Listed here are the distance to the site's neighbours and substitution energy of 8 point defects in crystals that contain nickel. Each value was computed with PET-OMat-S in UPET.

```
crystal   crystal structure                             defect  mean distance to neighbours (Å)  substitution energy (eV)
Ga2NiS4                   –  Sn-doped, sheet, cell of 28 atoms                           2.5273                     1.596
NiPtSi                P-62m         As-doped, cell of 27 atoms                           2.5848                     1.218
FeNi3            Cu3Au type         Pt-doped, cell of 32 atoms                           2.5584                    -0.252
InNi              CsCl type         Zn-doped, cell of 32 atoms                           2.6425                    -0.129
Co3NiSi8               Fmmm         Ru-doped, cell of 24 atoms                           2.4150                     0.734
TiNiSi2              P4/mmm          V-doped, cell of 32 atoms                           2.5941                     0.655
ZnBe6Ni                R-3m         Fe-doped, cell of 32 atoms                           2.4425                     0.022
Ni3S4                 Fd-3m         Ga-doped, cell of 28 atoms                           2.4089                    -0.015
```

The distance to the site's neighbours does not follow the substitution energy in any clear way. The table can be split by whether the crystals contain silicon. The 3 that do have a mean substitution energy of 0.869 eV. The others have a mean of 0.244 eV. The substitution energy ranges from -0.252 eV for Pt-doped FeNi3 to 1.596 eV for Sn-doped Ga2NiS4.